**Crystals of two elements compared by Fermi velocity, density of states near the Fermi level and volume per atom**

The table lists Fermi velocity, density of states near the Fermi level and volume per atom for 16 crystals of two elements, calculated with optPBE-vdW in VASP. Unlike the other columns, the mean atomic mass is fixed by the formula alone.

```
crystal             mean atomic mass (u)  mean Fermi velocity (×10⁵ m/s)  DOS within 0.2 eV of the Fermi level (states/eV per atom)  volume per atom (Å³)
Ni3Pt (Cu3Au type)                 92.79                           2.452                                                       1.68                12.349
ZnO (CsCl type)                    40.69                           1.444                                                       0.37                 9.835
TaS2 (R3m)                         81.69                           2.460                                                       0.82                20.350
MnGa2 (P4/mmm)                     64.79                           4.095                                                       0.46                16.223
VW (Fd-3m)                        117.39                           4.982                                                       0.94                14.879
NiSi2 (fluorite)                   38.29                           7.112                                                       0.31                13.692
NiCu2 (I4/mmm)                     61.93                           4.337                                                       0.69                11.681
SnSe2 (R3m)                        92.22                           5.898                                                       0.44                26.050
HgO (CsCl type)                   108.29                           1.610                                                       0.58                14.031
Zn3Pt (P-6m2)                      97.81                           7.643                                                       0.38                15.394
SiSn (R-3m)                        73.40                           4.399                                                       0.22                28.174
FeNi (P4/mmm)                      57.27                           4.434                                                       0.65                11.389
ZrN (rock salt)                    52.62                           9.918                                                       0.34                12.246
TaW (Fd-3m)                       182.39                           6.512                                                       0.74                17.112
CdO (CsCl type)                    64.20                           1.399                                                       0.42                12.786
CdO (rock salt)                    64.20                           2.106                                                       0.27                13.743
```

No consistent trend links Fermi velocity and volume per atom in these data. For SiSn, the Fermi velocity is 4.399 ×10⁵ m/s and the volume per atom is 28.174 Å³. For FeNi, they are 4.434 ×10⁵ m/s and 11.389 Å³. The Fermi velocities nearly agree, while the volumes per atom do not.